### Electron affinity, band gap and ionisation energy of single layers

We calculated the electron affinity, band gap and ionisation energy of 14 single layers with HSE06 in VASP 6.6.1. The results are collected in the table below. The crystal structures were relaxed beforehand with a different method, PBE+D3(BJ).

```json
[
  {"crystal": "ZrSn3Se8", "electron affinity (eV)": 5.656, "band gap (eV)": 0.876, "ionisation energy (eV)": 6.5},
  {"crystal": "Sc2Te3", "electron affinity (eV)": 4.497, "band gap (eV)": 1.107, "ionisation energy (eV)": 5.6},
  {"crystal": "BiSb3Te6", "electron affinity (eV)": 4.132, "band gap (eV)": 1.114, "ionisation energy (eV)": 5.2},
  {"crystal": "HfSe2", "electron affinity (eV)": 4.787, "band gap (eV)": 1.205, "ionisation energy (eV)": 6.0},
  {"crystal": "ZrGeTe4", "electron affinity (eV)": 3.843, "band gap (eV)": 1.255, "ionisation energy (eV)": 5.1},
  {"crystal": "InCuTe2", "electron affinity (eV)": 3.395, "band gap (eV)": 1.772, "ionisation energy (eV)": 5.2},
  {"crystal": "ZrHfS4", "electron affinity (eV)": 5.034, "band gap (eV)": 1.906, "ionisation energy (eV)": 6.9},
  {"crystal": "GaInTe2", "electron affinity (eV)": 3.603, "band gap (eV)": 2.195, "ionisation energy (eV)": 5.8},
  {"crystal": "SbBrO", "electron affinity (eV)": 4.789, "band gap (eV)": 2.596, "ionisation energy (eV)": 7.4},
  {"crystal": "CuI", "electron affinity (eV)": 2.291, "band gap (eV)": 3.305, "ionisation energy (eV)": 5.6},
  {"crystal": "LiCuBr2", "electron affinity (eV)": 2.582, "band gap (eV)": 4.133, "ionisation energy (eV)": 6.7},
  {"crystal": "MgI2", "electron affinity (eV)": 2.434, "band gap (eV)": 4.597, "ionisation energy (eV)": 7.0},
  {"crystal": "LaIO", "electron affinity (eV)": 2.415, "band gap (eV)": 4.818, "ionisation energy (eV)": 7.2},
  {"crystal": "NaBH4O4", "electron affinity (eV)": 1.084, "band gap (eV)": 6.244, "ionisation energy (eV)": 7.3}
]
```

When the crystals are compared by electron affinity, those with a larger electron affinity mostly have a smaller band gap. The tendency does not hold for ZrHfS4 and BiSb3Te6. For ZrHfS4, the electron affinity is 5.034 eV and the band gap is 1.906 eV. For BiSb3Te6, they are 4.132 eV and 1.114 eV. So ZrHfS4 has the larger electron affinity but the larger band gap. The mean electron affinity is 4.844 eV for the 3 crystals that contain zirconium and 3.274 eV for the crystals that do not.